Values of Fermi velocity, volume per atom and density for 6 crystals of three elements are given below. They were computed with VASP using rev-vdW-DF2.

```
crystal	structure	mean Fermi velocity (×10⁵ m/s)	volume per atom (Å³)	density (g/cm³)
FeCoSe2	P-4m2	3.5	17.91	6.323
TiSiTe2	Pmm2	2.3	24.96	5.508
BSbN2	Cmm2	4.4	12.73	5.236
CdGeSe	P3m1	6.5	23.43	6.237
InAgSi	I4mm	9.9	19.52	7.109
InCuAu2	Pmmm	11.3	17.14	13.863
```

Density ranges from 5.236 g/cm³ for BSbN2 to 13.863 g/cm³ for InCuAu2. A higher density mostly goes with a higher Fermi velocity. One exception: density is 6.323 g/cm³ for FeCoSe2 and 5.236 g/cm³ for BSbN2, while Fermi velocity is 3.5 ×10⁵ m/s for FeCoSe2 and 4.4 ×10⁵ m/s for BSbN2, so the Fermi velocity of FeCoSe2 is lower despite its higher density.